For 11 films with (11-20) faces, ionisation energy, band gap and electron affinity were computed at the WC level using SIESTA and are summarized in the table. All structures had been relaxed with PBE prior to these calculations.

| crystal | crystal structure | film | ionisation energy (eV) | band gap (eV) | electron affinity (eV) |
|---|---|---|---|---|---|
| CsK3Cl4(11-20) | R-3m | 9.2 Å | 5.5 | 4.7 | 0.8 |
| Ca2ClF3(11-20) | R3m | 3.9 Å | 6.7 | 5.9 | 0.9 |
| KCaCO3F(11-20) | P-6m2 | 12.9 Å | 5.5 | 4.3 | 1.1 |
| YAlO3(11-20) | R-3c | 10.6 Å | 6.4 | 4.0 | 2.4 |
| BaPbSeS(11-20) | R3m | 6.8 Å | 3.8 | 1.2 | 2.6 |
| HfSiC2(11-20) | R3m | 8.3 Å | 3.6 | 0.7 | 2.9 |
| CdZnS2(11-20) | R3m | 4.0 Å | 6.2 | 2.7 | 3.5 |
| Ga2InAs3(11-20) | P3m1 | 4.2 Å | 5.2 | 1.6 | 3.6 |
| AlInBAs3(11-20) | P3m1 | 3.9 Å | 5.3 | 1.5 | 3.9 |
| Al2In3As2P3(11-20) | R3m | 8.3 Å | 5.2 | 1.3 | 3.9 |
| AgBiAsI(11-20) | P3m1 | 8.5 Å | 5.2 | 0.6 | 4.6 |

In most cases the electron affinity is smaller where the band gap is larger. For Ga2InAs3(11-20) and BaPbSeS(11-20) the trend does not hold: Ga2InAs3(11-20) has the larger band gap (1.6 eV, 1.2 eV for BaPbSeS(11-20)), and its electron affinity of 3.6 eV is larger than the 2.6 eV of BaPbSeS(11-20). Mean electron affinity: 4.0 eV for the 4 crystals that contain arsenic, 2.0 eV for the rest.